Using VASP at the PBE+U level, we have calculated the volume per atom, formation energy and net spin moment per atom of 9 crystals of four elements, and the table below sets them side by side. The column for the mean atomic mass requires no calculation, as it is given by the formula of each crystal.

\begin{tabular}{lrrrrr}
\hline
crystal & structure & volume per atom (Å³) & mean atomic mass (u) & formation energy (eV/atom) & net moment per atom (μB) \\
\hline
SrMnCrO4 & Pmmn & 13.3 & 36.9 & -2.518 & 0.00 \\
Rb2MnPd3O6 & R-3m & 17.5 & 53.4 & -1.386 & 0.00 \\
Mn2FeB2O6 & Pnnm & 10.7 & 25.8 & -2.349 & 0.00 \\
CsTa2FeO7 & Pmc2\_1 & 14.3 & 60.2 & -2.763 & 0.00 \\
Tl2FePdF7 & Imma & 17.0 & 64.0 & -2.132 & 0.27 \\
Gd2Ti6Fe8Ge3 & R-3m & 15.2 & 66.7 & -0.178 & 0.52 \\
ScZnCr3O8 & P6\_3mc & 11.2 & 30.3 & -2.429 & 0.54 \\
EuAg2Sn3Sb & Pnma & 26.3 & 120.8 & -0.222 & 1.01 \\
Gd3Ni11Pd2B2 & Cmmm & 13.6 & 75.1 & -0.420 & 1.15 \\
\hline
\end{tabular}

- In most cases, a crystal with a higher mean atomic mass also has a larger net spin moment per atom, though this should be read as a tendency rather than a strict rule.
- The tendency does not hold for CsTa2FeO7 and ScZnCr3O8. With a higher mean atomic mass (60.2 u against 30.3 u), CsTa2FeO7 still has a smaller net spin moment per atom (0.00 μB against 0.54 μB).
- Splitting the table into the 5 crystals that contain oxygen and those that do not, we find mean values of the net spin moment per atom of 0.11 μB and 0.74 μB respectively.